**Work function and density of states near the Fermi level for a set of films with (11-20) faces**

The table below lists work function and density of states near the Fermi level for 6 films with (11-20) faces. All values were calculated at the optB86b-vdW level with VASP 6.6.1. The input structures were relaxed with r2SCAN prior to this work.

```
crystal	crystal structure	film	work function (eV)	DOS within 0.2 eV of the Fermi level (states/eV per atom)
Ca2N(11-20)	R-3m	8.9 Å	2.6	0.35
MoB2(11-20)	P6/mmm	4.5 Å	5.4	0.58
Hf2AlN(11-20)	P6_3/mmc	7.9 Å	3.6	0.61
ThCu2(11-20)	P6/mmm	10.8 Å	3.9	0.88
TaNbC(11-20)	P3m1	6.2 Å	3.8	0.94
Sc3S2(11-20)	R-3m	7.1 Å	3.3	0.97
```

The density of states near the Fermi level ranges from 0.35 states/eV per atom for Ca2N(11-20) to 0.97 states/eV per atom for Sc3S2(11-20). In these data the work function is not a useful indicator of the density of states near the Fermi level.